Computed band gap, effective hole mass and mean nearest-neighbour distance for crystals of space group R-3

Calculations with PBEsol in VASP 6.6.1 were carried out for 15 crystals of space group R-3. The resulting band gap, effective hole mass and mean nearest-neighbour distance are summarized in the table.

| crystal | band gap (eV) | hole mass (mₑ) | mean nearest-neighbour distance (Å) |
|---|---|---|---|
| Na2NbBiO6 | 1.1 | 3.602 | 2.059 |
| Hf2ZnHgO6 | 1.9 | 2.144 | 2.041 |
| AgNbO3 | 2.2 | 2.062 | 1.996 |
| Sr6Li2SbAsO12 | 3.1 | 2.061 | 2.095 |
| LiVO3 | 2.6 | 1.845 | 1.792 |
| InAg6AuS4 | 0.5 | 1.485 | 2.548 |
| Ba2LaTaO6 | 3.6 | 1.458 | 2.181 |
| La2YAlO6 | 4.3 | 1.394 | 2.045 |
| TiMnB2O6 | 0.9 | 1.132 | 1.519 |
| WSnH2O6 | 2.2 | 1.103 | 1.551 |
| Lu4Ti3O12 | 2.7 | 0.902 | 1.986 |
| Ti3SnO8 | 1.7 | 0.750 | 1.978 |
| ZrWH2O6 | 2.1 | 0.749 | 1.560 |
| LaNbSn2O6 | 2.0 | 0.649 | 2.103 |
| ScInB2S6 | 1.2 | 0.612 | 1.964 |

The band gap is largest for La2YAlO6 (4.3 eV) and smallest for InAg6AuS4 (0.5 eV). When the crystals are compared by mean nearest-neighbour distance, no consistent pattern in the band gap emerges. The crystals Na2NbBiO6 and La2YAlO6 have nearly the same mean nearest-neighbour distance (2.059 Å and 2.045 Å) but clearly different band gaps (1.1 eV and 4.3 eV). For the remaining crystals the mean band gap is 1.9 eV, whereas for the 3 crystals that contain lanthanum it is 3.3 eV.

It is generally found that PBEsol gives band gaps smaller than those measured. These calculations leave open whether every crystal listed can actually be prepared. Some of them exist only on paper.